### Transverse speed of sound, Poisson's ratio and elastic constant C33 computed for crystals that contain tellurium

The following table reports the transverse speed of sound, Poisson's ratio and elastic constant C33 of 6 crystals that contain tellurium. All values were computed at the PET-OMat-S level with UPET 0.3.1.

| crystal | structure | transverse speed of sound (km/s) | Poisson's ratio | C33 (GPa) |
|---|---|---|---|---|
| Ti6FeTeS | P-6 | 3.0 | 0.31 | 187.99 |
| Ni6SiTe2 | I4mm | 2.3 | 0.34 | 155.99 |
| Sn2TeS | P4/mmm | 1.9 | 0.31 | 112.75 |
| Zn6TeSe5 | P3m1 | 2.2 | 0.30 | 102.97 |
| Zn2HgTe2S | P3m1 | 1.7 | 0.33 | 87.73 |
| GeSn4Te5 | R-3m | 1.9 | 0.27 | 56.31 |

In general, a higher elastic constant C33 is accompanied by a higher transverse speed of sound. Not all crystals follow this pattern. The elastic constant C33 is higher for Sn2TeS (112.75 GPa) than for Zn6TeSe5 (102.97 GPa), whereas the transverse speed of sound of Sn2TeS (1.9 km/s) is lower than that of Zn6TeSe5 (2.2 km/s). The elastic constant C33 ranges from 56.31 GPa for GeSn4Te5 to 187.99 GPa for Ti6FeTeS.